### Crystals of space group I4/mmm that contain tungsten: elastic constant C11 and basal-plane product of resistivity and mean free path

Set: 6 crystals of space group I4/mmm that contain tungsten. Quantities: elastic constant C11 and basal-plane product of resistivity and mean free path. Source: r2SCAN calculations in the unnamed code.

```
crystal  C11 (GPa)  basal-plane product of resistivity and mean free path (×10⁻¹⁶ Ω m²)
Nb2W3          441                                                                  8.0
Al3W2          202                                                                 12.1
CuRuW2         342                                                                  8.8
TaW2           475                                                                  9.6
TiW2           342                                                                  5.7
WSi2           454                                                                 55.2
```

The elastic constant C11 spans from 202 GPa for Al3W2 to 475 GPa for TaW2. The basal-plane product of resistivity and mean free path gives no useful guide to the elastic constant C11 for these crystals.